**Work function and density of states near the Fermi level across films with (0001) faces**

This table brings together 8 films with (0001) faces and reports their work function and density of states near the Fermi level, which we compute with PBEsol in Quantum ESPRESSO 7.5.

| crystal | crystal structure | film | work function (eV) | DOS within 0.2 eV of the Fermi level (states/eV per atom) |
|---|---|---|---|---|
| Ag(0001) | – | 7 Å, Ag at the surface | 4.568 | 0.3 |
| Al(0001) | – | 7 Å, Al at the surface | 3.906 | 0.4 |
| Al3Ni2(0001) | R-3m | 9.9 Å | 4.336 | 0.5 |
| MgAl2(0001) | CdI2 type | 7.2 Å | 4.117 | 0.6 |
| WPb2(0001) | P6_222 | 7.6 Å | 4.267 | 1.2 |
| NiPt2(0001) | – | 13 Å, Pt at the surface | 5.535 | 1.5 |
| Hf(0001) | hcp | 7.5 Å | 4.359 | 1.8 |
| Ti3Sn(0001) | P6_3/mmc | 7.0 Å | 4.304 | 2.0 |

The density of states near the Fermi level ranges from 0.3 states/eV per atom for Ag(0001) to 2.0 states/eV per atom for Ti3Sn(0001). Knowing the work function of a crystal here tells little about its density of states near the Fermi level. The work function hardly separates Al3Ni2(0001) from Ti3Sn(0001), at 4.336 eV and 4.304 eV, while the density of states near the Fermi level does, at 0.5 states/eV per atom and 2.0 states/eV per atom. Averaged over the 3 crystals that contain aluminium, the density of states near the Fermi level comes to 0.5 states/eV per atom, compared with 1.4 states/eV per atom for the rest.